**Calculated Debye temperature, maximum zone-centre phonon frequency without LO shift, longitudinal speed of sound and Poisson's ratio for a set of crystals of three elements**

The table below lists the Debye temperature, maximum zone-centre phonon frequency without LO shift, longitudinal speed of sound and Poisson's ratio of 7 crystals of three elements. All values were calculated with PET-OMAD-S in UPET 0.3.1.

| crystal | structure | elastic Debye temperature (K) | max. phonon at Γ, no LO shift (cm⁻¹) | longitudinal speed of sound (km/s) | Poisson's ratio |
|---|---|---|---|---|---|
| LiIn2Pt | Heusler | 212 | 302.38 | 3.55 | 0.3667 |
| HfTi3N2 | Amm2 | 568 | 620.19 | 6.87 | 0.2387 |
| AlIn4Sb5 | Imm2 | 202 | 294.70 | 3.56 | 0.2819 |
| KBC7 | Amm2 | 826 | 1475.10 | 9.92 | 0.2283 |
| W3Si5Ge | Cm | 546 | 410.94 | 6.43 | 0.1917 |
| TaMoN2 | P4/mmm | 426 | 513.49 | 6.06 | 0.3703 |
| LiScTe4 | P2_1/c | 189 | 286.52 | 3.14 | 0.2830 |

The highest maximum zone-centre phonon frequency without LO shift in the table belongs to KBC7, with 1475.10 cm⁻¹. The lowest maximum zone-centre phonon frequency without LO shift is that of LiScTe4, with 286.52 cm⁻¹. The table shows a tendency for the Debye temperature to increase along with the maximum zone-centre phonon frequency without LO shift, such that crystals with a higher maximum zone-centre phonon frequency without LO shift mostly have a higher Debye temperature. One deviation concerns TaMoN2 and W3Si5Ge. The maximum zone-centre phonon frequency without LO shift is higher for TaMoN2, at 513.49 cm⁻¹ against 410.94 cm⁻¹, but the Debye temperature of TaMoN2, 426 K, is lower than that of W3Si5Ge, 546 K.